**Surface energy, band gap, ionisation energy and mean nearest-neighbour distance of films that contain aluminium**

We worked through 10 films that contain aluminium in VASP 6.6.1, computing the surface energy, band gap, ionisation energy and mean nearest-neighbour distance of each with PBEsol, and the results went into the table below.

```
crystal,crystal structure,film,surface energy (J/m²),band gap (eV),ionisation energy (eV),mean nearest-neighbour distance (Å)
ScAlInN3(11-20),P3m1,9.4 Å,2.152,0.376,4.24,2.05
AlN(110),rock salt,7.2 Å,3.487,0.774,4.54,1.96
AlInCu2O4(11-20),R-3m,4.6 Å,1.054,0.382,4.62,1.86
AlCuO2(100),Pna2_1,13.0 Å,1.080,0.732,4.88,1.78
AlInSbP(11-20),P3m1,6.4 Å,0.584,0.709,5.15,2.46
Al6SbAs5(10-10),P31m,12.2 Å,0.708,1.311,5.27,2.45
InAlN2(100),Pna2_1,5.7 Å,1.646,1.303,5.48,1.87
Al2GaIn2P5(010),Cm,7.9 Å,0.804,1.313,5.50,2.37
AlGa2InP4(010),Cm,5.9 Å,0.791,1.092,5.63,2.35
Al2Se3(010),Cc,13.4 Å,0.424,1.895,6.04,2.36
```

On the whole, ionisation energy and band gap moved together here. Where the ionisation energy was higher, the band gap was mostly larger. Take AlInSbP(11-20) and AlN(110). AlInSbP(11-20) had a higher ionisation energy (5.15 eV vs. 4.54 eV) but a smaller band gap (0.709 eV vs. 0.774 eV), which went against the trend. Likewise, when we put AlGa2InP4(010) next to Al6SbAs5(10-10), AlGa2InP4(010) had the higher ionisation energy at 5.63 eV compared with 5.27 eV, but for band gap it was the other way round from what the trend suggested, with 1.092 eV for AlGa2InP4(010) being smaller than 1.311 eV for Al6SbAs5(10-10). The highest ionisation energy in the table belonged to Al2Se3(010) (6.04 eV), and the lowest ionisation energy belonged to ScAlInN3(11-20) (4.24 eV). The 3 crystals that contain nitrogen had a mean ionisation energy of 4.75 eV, compared with 5.30 eV for the others.